Data on crystals of space group I4mm that contain indium: elastic constant C44, elastic constant C11 and lattice parameter a

Listed here are 7 crystals of space group I4mm that contain indium together with their elastic constant C44, elastic constant C11 and lattice parameter a, which were computed with PET-OMAD-S using UPET.

| crystal | C44 (GPa) | C11 (GPa) | a (Å) |
|---|---|---|---|
| YSc3InN5 | 129 | 363.1 | 3.257 |
| YScInN3 | 110 | 319.1 | 3.310 |
| AlIn6As2P5 | 18 | 124.3 | 3.815 |
| SrMg2InGe | 33 | 65.6 | 4.526 |
| SrMg2InSn | 27 | 56.2 | 4.664 |
| SrMg2AlIn | 30 | 42.0 | 4.576 |
| SrMg2ZnIn | 26 | 39.2 | 4.480 |

The elastic constant C11 and the lattice parameter a tend to move in opposite directions: where the elastic constant C11 is higher, the lattice parameter a is mostly smaller. SrMg2InSn and SrMg2ZnIn go against this: SrMg2InSn has the higher elastic constant C11 of the two (56.2 GPa against 39.2 GPa), yet its lattice parameter a is larger (4.664 Å against 4.480 Å). The 4 crystals that contain strontium have a mean lattice parameter a of 4.561 Å, while the remaining ones average 3.461 Å. Whether every crystal listed here can be made is not something these calculations reveal, and some are known only as computed structures.